A table of band gap, maximum zone-centre phonon frequency without LO shift and mean nearest-neighbour distance for crystals that contain yttrium

We calculated the band gap, maximum zone-centre phonon frequency without LO shift and mean nearest-neighbour distance of 13 crystals that contain yttrium with PBE. The calculations used VASP 6.6.1. The table gives the results.

\begin{tabular}{lrrrr}
\hline
crystal & structure & band gap (eV) & max. phonon at Γ, no LO shift (cm⁻¹) & mean nearest-neighbour distance (Å) \\
\hline
YSn3 & Cu3Au type & 0.000 & 142 & 3.34 \\
YCdPd & half-Heusler & 0.000 & 142 & 2.89 \\
YRuBi & half-Heusler & 0.000 & 146 & 2.89 \\
Y4Bi3Sb & Pm-3m & 0.000 & 149 & 3.15 \\
YSc3N & Pm-3m & 0.000 & 272 & 2.52 \\
LaYS3 & P3m1 & 2.146 & 279 & 2.79 \\
Y2MgS4 & P-6m2 & 1.844 & 428 & 2.53 \\
YScO3 & P3m1 & 3.579 & 543 & 2.17 \\
YSc2In2N5 & C2/m & 1.416 & 560 & 2.29 \\
YTaN2F2 & P-4m2 & 1.962 & 585 & 2.10 \\
YTaO4 & I-4m2 & 2.522 & 688 & 2.03 \\
YSc2AlN4 & P4/mmm & 0.219 & 768 & 2.10 \\
YTaO4 & Cmmm & 2.665 & 782 & 2.04 \\
\hline
\end{tabular}

Crystals with a higher maximum zone-centre phonon frequency without LO shift tend to have a larger band gap. An exception is YSc2AlN4. Its maximum zone-centre phonon frequency without LO shift of 768 cm⁻¹ is higher than the 279 cm⁻¹ of LaYS3. Its band gap of 0.219 eV is smaller than the 2.146 eV of LaYS3. The 3 crystals that contain oxygen have a mean band gap of 2.922 eV. The others have a mean of 0.759 eV. YSc2AlN4 and YTaO4 (Cmmm) have nearly the same maximum zone-centre phonon frequency without LO shift, 768 cm⁻¹ and 782 cm⁻¹. Their band gaps differ clearly: 0.219 eV and 2.665 eV. PBE band gaps are usually lower than experimental ones.